Calculated effective hole mass, bulk modulus and shear modulus of crystals of space group P-3m1

Below are 7 crystals of space group P-3m1 with their effective hole mass, bulk modulus and shear modulus. We computed them with PBEsol, using the unnamed plane-wave code.

| crystal | hole mass (mₑ) | bulk modulus (GPa) | shear modulus (GPa) |
|---|---|---|---|
| CaMg2Bi2 | 0.094 | 38 | 23.9 |
| CaMg2Sb2 | 0.206 | 43 | 27.7 |
| MgPb2S3 | 0.225 | 65 | 32.6 |
| CaMg2As2 | 0.231 | 53 | 38.0 |
| SrPbO2 | 0.727 | 93 | 27.3 |
| LaAl2BiO6 | 1.905 | 159 | 34.5 |
| Ca2PbF6 | 4.410 | 81 | 31.4 |

Across the table, the bulk modulus ranges from 38 GPa for CaMg2Bi2 to 159 GPa for LaAl2BiO6. Where the bulk modulus is higher, the effective hole mass is usually larger too. Compare MgPb2S3 and CaMg2As2. MgPb2S3 has a higher bulk modulus (65 GPa, against 53 GPa for CaMg2As2), but a smaller effective hole mass (0.225 mₑ, against 0.231 mₑ). For the 4 crystals that contain magnesium, the bulk modulus averages 50 GPa. The remaining crystals average 111 GPa.